# Net spin moment per atom, density of states near the Fermi level and work function for a set of films with (100) faces

For 7 films with (100) faces, the net spin moment per atom, density of states near the Fermi level and work function were calculated with PBEsol, using GPAW, and are given in the following table.

| crystal | crystal structure | film | net moment per atom (μB) | DOS within 0.2 eV of the Fermi level (states/eV per atom) | work function (eV) |
|---|---|---|---|---|---|
| FeCoB2(100) | Pmn2_1 | 7.5 Å | 0.3 | 0.604 | 5.1 |
| Fe5Ni2(100) | C2/m | 8.2 Å | 2.0 | 1.150 | 4.8 |
| Fe2CoNi(100) | Pmma | 3.5 Å | 2.0 | 1.435 | 4.8 |
| VRh2Sn(100) | I4/mmm | 4.0 Å | 0.0 | 0.954 | 4.7 |
| FeNi(100) | P4/nmm | 6.1 Å | 1.7 | 1.127 | 4.4 |
| Mn2Cu3(100) | C2/m | 7.3 Å | 1.5 | 0.823 | 4.2 |
| YMnSi(100) | P4/nmm | 9.7 Å | 0.6 | 0.846 | 3.6 |

Within this table, the work function and the density of states near the Fermi level show no clear relation. Averaged over the 4 crystals that contain iron, the work function is 4.8 eV, compared with 4.2 eV for the others. Of all crystals listed, FeCoB2(100) has the largest work function (5.1 eV) and YMnSi(100) the smallest (3.6 eV).